# Maximum zone-centre phonon frequency without LO shift, volume per atom and minimum optical phonon frequency of crystals that contain indium

Here we give the maximum zone-centre phonon frequency without LO shift, volume per atom and minimum optical phonon frequency of 8 crystals that contain indium. The values come from PBE calculations in VASP 6.6.1.

```
crystal,"max. phonon at Γ, no LO shift (cm⁻¹)",volume per atom (Å³),min. optical phonon at Γ (cm⁻¹)
Al2GaInO6 (P-6m2),836.6,11.23,-195.4
Sc4InN5 (I4/mmm),615.7,11.86,110.3
Y2Sc2InN5 (I4/mmm),621.9,13.22,95.7
Y2InN3 (P-3m1),547.7,14.14,90.5
NbInC2 (P6_3mc),816.6,15.73,53.6
In2Ni (I4/mcm),187.2,19.14,81.2
Li2InTl (F-43m),238.2,21.60,101.2
InSn2Sb (Heusler),77.8,28.09,57.5
```

Of all crystals here, InSn2Sb has the largest volume per atom. Its value is 28.09 Å³. The smallest volume per atom belongs to Al2GaInO6, with 11.23 Å³. In most cases, a crystal with a higher maximum zone-centre phonon frequency without LO shift has a smaller volume per atom. This is a tendency, not a law.

Sc4InN5 and NbInC2 are a counterexample. With 816.6 cm⁻¹ against 615.7 cm⁻¹, NbInC2 has the higher maximum zone-centre phonon frequency without LO shift. But its volume per atom is larger: 15.73 Å³, against 11.86 Å³ for Sc4InN5. Split the table in two. The 3 crystals that contain nitrogen have a mean volume per atom of 13.07 Å³. The remaining ones average 19.16 Å³. Imaginary phonon frequencies are written here as negative numbers. If a structure has one, it is not stable in this form.